# Computed values of minimum direct gaps: crystals of space group P-3m1

This table contains calculated minimum direct gaps for 9 crystals of space group P-3m1. Method: G0W0@PBEsol. Program: VASP. All structures had been relaxed with PBE+D3(BJ) before these calculations. The mean atomic mass follows directly from the formula of each crystal and is not a result of the calculations.

| crystal | minimum direct gap (eV) | mean atomic mass (u) |
|---|---|---|
| TiSnS4 | 1.575 | 49 |
| PtSnS4 | 1.934 | 74 |
| Hf2SnSe6 | 1.475 | 106 |
| CdH2O2 | 3.805 | 29 |
| ZrHf2S6 | 2.439 | 71 |
| MgAl2SiO6 | 4.046 | 20 |
| SnSeS | 1.660 | 77 |
| In2SeS | 1.154 | 85 |
| Ga2SeS | 2.155 | 63 |

Of all entries, MgAl2SiO6 has the largest minimum direct gap, 4.046 eV, and In2SeS the smallest minimum direct gap, 1.154 eV. A larger minimum direct gap mostly goes with a lower mean atomic mass in this set. Against the trend, PtSnS4, although its minimum direct gap (1.934 eV) is larger than that of TiSnS4 (1.575 eV), has a mean atomic mass of 74 u, which is higher than the 49 u of TiSnS4. Mean minimum direct gap: 1.819 eV for the 6 crystals that contain sulfur, 3.109 eV for the rest.